**Results for films with (11-20) faces: surface energy, ionisation energy, minimum direct gap and electron affinity**

The surface energy, ionisation energy, minimum direct gap and electron affinity of 10 films with (11-20) faces were computed at the PBEsol level with GPAW. The table below collects the results.

| crystal | crystal structure | film | surface energy (J/m²) | ionisation energy (eV) | minimum direct gap (eV) | electron affinity (eV) |
|---|---|---|---|---|---|---|
| CsRb3CuIrC4(11-20) | P3m1 | 10.9 Å | 0.298 | 1.93 | 0.67 | 1.256 |
| ScBN2(11-20) | P3m1 | 6.1 Å | −0.732 | 2.77 | 1.22 | 1.547 |
| LuF3(11-20) | P-3m1 | 5.8 Å | 0.529 | 7.52 | 5.83 | 1.693 |
| Al2O3(11-20) | R-3c | 4.8 Å | 2.051 | 6.74 | 3.01 | 3.730 |
| Zn2HgTe3(11-20) | P3m1 | 8.8 Å | 0.244 | 5.12 | 1.30 | 3.825 |
| GeSe(11-20) | R3m | 7.8 Å | 0.343 | 4.84 | 0.75 | 4.191 |
| Cu2AsBr(11-20) | P3m1 | 5.3 Å | 0.067 | 4.81 | 0.52 | 4.500 |
| InCuSeS(11-20) | P3m1 | 8.0 Å | 0.310 | 5.13 | 0.56 | 4.574 |
| CdSnP2(11-20) | R3m | 8.3 Å | 0.555 | 5.14 | 0.60 | 4.585 |
| SiSnC2(11-20) | R3m | 6.6 Å | 2.048 | 5.05 | 0.62 | 4.611 |

Al2O3(11-20) had the highest surface energy in the table (2.051 J/m²), and ScBN2(11-20) had the lowest surface energy (−0.732 J/m²). As a tendency, the surface energy was higher for crystals with a higher ionisation energy. LuF3(11-20) and SiSnC2(11-20) did not follow this tendency. LuF3(11-20) had the higher ionisation energy of the two (7.52 eV against 5.05 eV), but its surface energy of 0.529 J/m² was lower than the 2.048 J/m² of SiSnC2(11-20). A similar ionisation energy did not mean a similar surface energy: InCuSeS(11-20) and SiSnC2(11-20) had 5.13 eV and 5.05 eV, yet 0.310 J/m² and 2.048 J/m².